For 8 crystals of space group P-62m, the net spin moments per atom were computed at the PBE level with FLEUR MaX-R8.1. The results are collected in the table. The crystal structures were relaxed beforehand with PBEsol. No calculation is required for the mean atomic mass, which is determined by the formula.

```
crystal      mean atomic mass (u)  net moment per atom (μB)
MnRuAs                       77.0                       1.3
Mn2P                         46.9                       1.1
CrNiAs                       61.9                       0.9
HfMnB                        81.4                       0.5
Zr3HfCr2N6                   53.3                       0.2
Co2Rh3Ru7                    94.5                       0.1
TiCoGe                       59.8                       0.0
Ti3Co3SiGe2                  54.9                       0.0
```

No clear relation between the mean atomic mass and the net spin moment per atom is apparent in this table. The mean net spin moment per atom amounts to 0.0 μB among the 3 crystals that contain cobalt and to 0.8 μB among the rest.